# Exercise: maximum atomic orbital moment and maximum atomic spin moment for point defects in crystals that contain magnesium

Below are 9 point defects in crystals that contain magnesium. For each one the maximum atomic orbital moment and maximum atomic spin moment were calculated with PBEsol+SOC, using VASP 6.6.1. The structures used here come from an earlier relaxation with HSE06.

| crystal | crystal structure | defect | max. orbital moment of an atom (μB) | max. spin moment of an atom (μB) |
|---|---|---|---|---|
| MgF2 | rutile | 12.5% O | 0.008 | 0.721 |
| La2MgHfO6 | P2_1/c | 8.33% N | 0.010 | 0.490 |
| MgO | rock salt | V-doped, cell of 54 atoms | 0.030 | 2.536 |
| MgWO4 | P2/c | 25% Cu | 0.119 | 0.611 |
| Mg2CdSeS2 | Cmc2_1 | Sb-doped, cell of 36 atoms | 0.037 | 0.268 |
| MgO2 | Pa-3 | Bi-doped, cell of 48 atoms | 0.000 | 0.388 |
| MgSe | zinc blende | Mn-doped, cell of 54 atoms | 0.012 | 4.278 |
| Mg2ZnSe2S | Cmc2_1 | Cu-doped, cell of 48 atoms | 0.014 | 0.308 |
| MgAl2O4 | Cmcm | Ni-doped, cell of 70 atoms | 0.034 | 0.725 |

Of all the crystals, MgWO4 with 25% Cu has the largest maximum atomic orbital moment. It is 0.119 μB. At the other end stands Bi-doped MgO2, with 0.000 μB. In this table, knowing the maximum atomic spin moment does not tell us much about the maximum atomic orbital moment.